**Calculation of shear modulus, c-axis product of resistivity and mean free path and longitudinal speed of sound for crystals that contain palladium**

In the table, calculated values of the shear modulus, c-axis product of resistivity and mean free path and longitudinal speed of sound are given for 9 crystals that contain palladium. The calculations were performed with VASP 6.6.1 at the PBE level.

| crystal | structure | shear modulus (GPa) | c-axis product of resistivity and mean free path (×10⁻¹⁶ Ω m²) | longitudinal speed of sound (km/s) |
|---|---|---|---|---|
| AuPd | P4/mmm | 40 | 12.73 | 3.698 |
| AgPd | P4/mmm | 39 | 12.56 | 4.057 |
| PdPt | P4/mmm | 58 | 4.50 | 4.206 |
| ZnPd | P4/mmm | 51 | 7.58 | 4.594 |
| MnPd | P4/mmm | 51 | 7.47 | 4.777 |
| NiPd | P-3m1 | 50 | 7.32 | 4.847 |
| PdIr | P4/mmm | 115 | 4.92 | 4.931 |
| CoNiPd | P3m1 | 81 | 9.45 | 5.448 |
| PdRu | P4/mmm | 112 | 3.43 | 5.684 |

A tendency is observed for the c-axis product of resistivity and mean free path to be smaller where the shear modulus is higher. CoNiPd goes against this: its shear modulus is higher than that of NiPd (81 GPa against 50 GPa), yet its c-axis product of resistivity and mean free path is larger (9.45 ×10⁻¹⁶ Ω m² against 7.32 ×10⁻¹⁶ Ω m²).